Results for crystals that contain rhodium: volume per atom and elastic constant C44

I computed the volume per atom and elastic constant C44 for 8 crystals that contain rhodium with PBEsol, using Quantum ESPRESSO, and collect the results in the following table.

\begin{tabular}{lrr}
\hline
crystal & volume per atom (Å³) & C44 (GPa) \\
\hline
RhPb (P6/mmm) & 20.515 & 52.5 \\
RhTe (NiAs type) & 19.596 & 38.3 \\
ScRhSe (half-Heusler) & 18.037 & 46.1 \\
YRh2 (cubic Laves) & 17.197 & 90.4 \\
GaRh (P2\_13) & 13.845 & 75.9 \\
LiGa2Rh (Heusler) & 13.368 & 86.7 \\
LiAl2Rh (Heusler) & 13.367 & 104.4 \\
Al2CuRh (P4/mmm) & 13.044 & 111.4 \\
\hline
\end{tabular}

Crystals with a larger volume per atom mostly have a lower elastic constant C44. The tendency does not hold for RhPb and RhTe: although the volume per atom of RhPb (20.515 Å³) is larger than that of RhTe (19.596 Å³), the elastic constant C44 of RhPb (52.5 GPa) is higher than that of RhTe (38.3 GPa). I find the largest volume per atom for RhPb (20.515 Å³) and the smallest for Al2CuRh (13.044 Å³).